### Crystals of four elements, computed volume per atom and density

The table lists volume per atom and density for 16 crystals of four elements, calculated with MACE-MPA-0 in MACE 0.3.16.

\begin{tabular}{lrrr}
\hline
crystal & structure & volume per atom (Å³) & density (g/cm³) \\
\hline
HfTi4CN4 & R3m & 10.2 & 7.16 \\
Sc3Al2BN6 & C2/m & 10.8 & 3.64 \\
Nb4MoCN4 & P3m1 & 10.9 & 8.17 \\
Zr2HfSiO8 & Pmm2 & 11.1 & 6.44 \\
Sc2TaNbO8 & Cmmm & 12.2 & 5.56 \\
Fe4Co2NiPt & C2/m & 12.2 & 10.09 \\
MnFeW2Si4 & Pmc2\_1 & 13.1 & 9.33 \\
Sr2ZnTeO6 & I4/m & 13.1 & 5.86 \\
SrCaC2O6 & R-3 & 13.7 & 3.01 \\
MnFePdPt & Cmmm & 14.6 & 11.76 \\
GaBSbN & Pmn2\_1 & 15.4 & 5.85 \\
CaSnSO2 & P4/mmm & 17.1 & 4.33 \\
Cr4FeCuS8 & F-43m & 17.4 & 3.98 \\
Zr2Hf3SnO2 & C2 & 17.9 & 10.10 \\
Na2Li2TeO & R3m & 20.0 & 2.82 \\
Al2Ga2Sb3As & R3m & 28.4 & 4.64 \\
\hline
\end{tabular}

- Sorting by volume per atom gives no recognisable pattern in density.
- The relation used throughout: density = mean atomic mass / volume per atom, in u/Å³, converted to g/cm³ by a factor of 1.6605.
- Mean density: 8.79 g/cm³ for the 4 crystals that contain iron, 5.63 g/cm³ for the rest.
- MnFePdPt has the highest density, 11.76 g/cm³. Na2Li2TeO has the lowest, 2.82 g/cm³.
- Compare Sc3Al2BN6 and Nb4MoCN4: volume per atom nearly equal at 10.8 Å³ and 10.9 Å³, density well apart at 3.64 g/cm³ and 8.17 g/cm³.